PBEsol calculations in the unnamed plane-wave code give the effective electron mass, band gap and density shown below for 12 crystals that contain silicon.

```
crystal         structure  electron mass (mₑ)  band gap (eV)  density (g/cm³)
SiCO4              C222_1               0.570          6.464              2.8
SiO2               P6_422               0.523          5.544              2.4
Sr3TaAl3Si2O14       P321               0.930          4.661              4.6
Si3N4                P31c               0.692          4.551              3.2
ScInSi2O7              C2               0.521          3.610              4.2
Si3SnO8             P-4m2               0.747          3.561              2.3
MgTa2SiO8              P2               1.654          3.362              7.4
Mg3ZnSiSnO8           R3m               0.300          2.250              4.7
GeSiC2               P3m1               0.359          2.178              4.7
SiGeSn2O8            Cmmm               0.228          1.425              6.2
ZnCu2SiSeS3            Cm               0.173          1.011              4.5
MgAu2SiSe3S            Cm               0.118          0.380              6.4
```

MgTa2SiO8 shows the largest effective electron mass here (1.654 mₑ), while MgAu2SiSe3S shows the smallest (0.118 mₑ). Broadly, a crystal with a larger effective electron mass also has a larger band gap. One case against the tendency is MgTa2SiO8 versus SiO2: effective electron mass 1.654 mₑ against 0.523 mₑ, but band gap 3.362 eV against 5.544 eV, so the band gap of MgTa2SiO8 is smaller.

Some of these crystals exist only on paper, and calculations of this kind do not show which can be made.